Films with (0001) faces and their calculated minimum direct gap, mean nearest-neighbour distance, surface energy and electron affinity

Calculations with PBE in VASP yielded the minimum direct gap, mean nearest-neighbour distance, surface energy and electron affinity of 11 films with (0001) faces, which are listed below.

| crystal | crystal structure | film | minimum direct gap (eV) | mean nearest-neighbour distance (Å) | surface energy (J/m²) | electron affinity (eV) |
|---|---|---|---|---|---|---|
| MgSiO3(0001) | R-3 | 4.6 Å | 3.37 | 1.8208 | 1.0 | 1.3 |
| Al2O3(0001) | R-3c | 10.9 Å | 4.67 | 1.8187 | 1.5 | 1.8 |
| AlN(0001) | P6_3/mmc | 10.4 Å | 3.48 | 1.9133 | 0.8 | 2.1 |
| Na3Sb(0001) | P6_3/mmc | 9.5 Å | 0.56 | 3.1132 | 0.3 | 2.3 |
| MgSnO3(0001) | R-3 | 4.8 Å | 3.12 | 1.9518 | 0.8 | 2.6 |
| CaMg2Sb2(0001) | P-3m1 | 15.2 Å | 1.57 | 2.9110 | 0.5 | 2.8 |
| GaP(0001) | R-3m | 6.4 Å | 2.12 | 2.2774 | 0.7 | 3.2 |
| TiZnO3(0001) | R-3 | 14.1 Å | 3.15 | 1.9066 | 0.5 | 3.2 |
| SrCd2P2(0001) | P-3m1 | 22.0 Å | 0.70 | 2.7370 | 0.4 | 3.5 |
| LaCl3(0001) | P6_3/m | 8.7 Å | 3.67 | 2.8126 | 0.3 | 3.6 |
| InCu3O2(0001) | R-3m | 13.1 Å | 0.46 | 1.9584 | 0.1 | 3.9 |

The mean nearest-neighbour distance is largest for Na3Sb(0001) (3.1132 Å) and smallest for Al2O3(0001) (1.8187 Å). The data indicate an inverse tendency: where the surface energy is higher, the mean nearest-neighbour distance is mostly smaller. One departure from the trend involves CaMg2Sb2(0001) and InCu3O2(0001): CaMg2Sb2(0001) has the higher surface energy of the two (0.5 J/m² versus 0.1 J/m²) but the larger mean nearest-neighbour distance (2.9110 Å versus 1.9584 Å). A further exception is found for MgSnO3(0001) and TiZnO3(0001). Although MgSnO3(0001) has the higher surface energy (0.8 J/m² against 0.5 J/m²), its mean nearest-neighbour distance is larger than that of TiZnO3(0001) (1.9518 Å against 1.9066 Å).